For 8 crystals of space group Cmmm that contain molybdenum, the lattice parameter a, shear modulus and Poisson's ratio were calculated in LAMMPS with EAM, and the table collects the results.

```
crystal   a (Å)  shear modulus (GPa)  Poisson's ratio
TiMo3    3.1548                   94             0.30
TaMo     3.2245                   92             0.32
WMo      3.1635                  140             0.29
Ta5Mo    4.6245                   74             0.34
TiTaMo4  4.5036                   99             0.31
TaW4Mo3  3.1743                  130             0.30
ZrTaMo   4.7008                   66             0.34
TiMo7    3.1527                  107             0.30
```

A larger lattice parameter a tended to go with a higher Poisson's ratio. A counterexample was WMo compared with TiMo7. Its lattice parameter a of 3.1635 Å exceeded the 3.1527 Å of TiMo7, but its Poisson's ratio of 0.29 was lower than the 0.30 of TiMo7. ZrTaMo had the largest lattice parameter a, 4.7008 Å, and TiMo7 the smallest, 3.1527 Å.